This table contains density of states near the Fermi level and surface energy of 8 films that contain niobium, computed at the PBE level with VASP 6.6.1.

| crystal | crystal structure | film | DOS within 0.2 eV of the Fermi level (states/eV per atom) | surface energy (J/m²) |
|---|---|---|---|---|
| TiNbSi2(010) | Immm | 4.5 Å | 0.60 | 1.149 |
| NbWMo(001) | Cmcm | 6.8 Å | 1.14 | 2.888 |
| Ti3NbAl2C2(11-20) | P3m1 | 7.7 Å | 0.71 | 2.480 |
| TiNbO4(001) | P2_1/c | 7.6 Å | 0.38 | 1.100 |
| TiNb3O8(010) | Cmmm | 10.4 Å | 0.59 | 0.564 |
| TaNbSe3(010) | P2_1/m | 6.9 Å | 0.48 | 0.733 |
| NbSn2(010) | Fddd | 9.9 Å | 0.68 | 1.096 |
| Hf2Nb3(010) | Fmmm | 9.8 Å | 1.49 | 1.698 |

Crystals with a higher surface energy mostly have a higher density of states near the Fermi level as well. Not all crystals follow this pattern. For TiNbO4(001), the surface energy is 1.100 J/m² and thus higher than the 0.564 J/m² of TiNb3O8(010), while the density of states near the Fermi level of TiNbO4(001) (0.38 states/eV per atom) is lower than that of TiNb3O8(010) (0.59 states/eV per atom). At the top of the range in surface energy stands NbWMo(001) with 2.888 J/m². At the bottom stands TiNb3O8(010) with 0.564 J/m².